Effective electron mass, mean nearest-neighbour distance and minimum direct gap computed for crystals that contain silver

We calculated the effective electron mass, mean nearest-neighbour distance and minimum direct gap of 10 crystals that contain silver with PBEsol, using VASP. The results are listed below.

| crystal | electron mass (mₑ) | mean nearest-neighbour distance (Å) | minimum direct gap (eV) |
|---|---|---|---|
| KAlAgF5 (Pmmm) | 0.645 | 2.04 | 3.2 |
| CuAgC4N6 (Amm2) | 0.380 | 1.31 | 2.4 |
| Li2Ta3NbAg2O12 (R3) | 1.080 | 1.99 | 2.0 |
| RbAg2PS4 (I-42m) | 0.227 | 2.32 | 1.7 |
| MgAg2C2O6 (R-3) | 0.593 | 1.56 | 1.6 |
| Ca2GaAgTe4 (I-42m) | 0.182 | 2.75 | 1.3 |
| BeAg2SiO4 (Pc) | 0.433 | 1.81 | 1.1 |
| Zn2GaAgSe4 (I-42m) | 0.069 | 2.45 | 0.7 |
| AlGaAg2Te4 (I-4) | 0.071 | 2.66 | 0.6 |
| CsMgAgSe2 (P-4m2) | 0.119 | 2.88 | 0.6 |

The mean nearest-neighbour distance is largest for CsMgAgSe2, at 2.88 Å, and smallest for CuAgC4N6, at 1.31 Å. Crystals with a larger effective electron mass mostly have a smaller mean nearest-neighbour distance. KAlAgF5 and CuAgC4N6 run counter to this tendency. The effective electron mass of KAlAgF5 (0.645 mₑ) exceeds that of CuAgC4N6 (0.380 mₑ), whereas the mean nearest-neighbour distance of KAlAgF5 (2.04 Å) is larger than that of CuAgC4N6 (1.31 Å). Likewise, the mean nearest-neighbour distance of Li2Ta3NbAg2O12 is larger than that of MgAg2C2O6 (1.99 Å against 1.56 Å), even though Li2Ta3NbAg2O12 has the larger effective electron mass, 1.080 mₑ against 0.593 mₑ.